The table lists the density of states near the Fermi level, degree of spin polarisation near the Fermi level and maximum atomic spin moment of 6 crystals of three elements, calculated with PW91 in FLEUR. The crystal structures were relaxed beforehand with PBEsol. Unlike the other columns, the mean atomic mass follows directly from the formula.

```
crystal,DOS within 0.2 eV of the Fermi level (states/eV per atom),mean atomic mass (u),degree of spin polarisation (%),max. spin moment of an atom (μB)
AlCo2Ir (P4/mmm),1.2,84.3,4.52,0.300
ZnCo2Sn (P4/mmm),0.6,75.5,17.78,0.258
LuCoRh (Imma),1.0,112.3,19.76,0.669
FeCoB2 (I-4m2),0.5,34.1,42.79,1.498
AlFe2Co (P4/mmm),0.9,49.4,59.71,1.972
ErTlSe2 (R-3m),3.9,132.4,96.41,2.614
```

A larger maximum atomic spin moment mostly goes with a higher degree of spin polarisation near the Fermi level in this table. AlCo2Ir runs against this: its maximum atomic spin moment is larger than that of ZnCo2Sn (0.300 μB against 0.258 μB), yet its degree of spin polarisation near the Fermi level is lower (4.52 % against 17.78 %).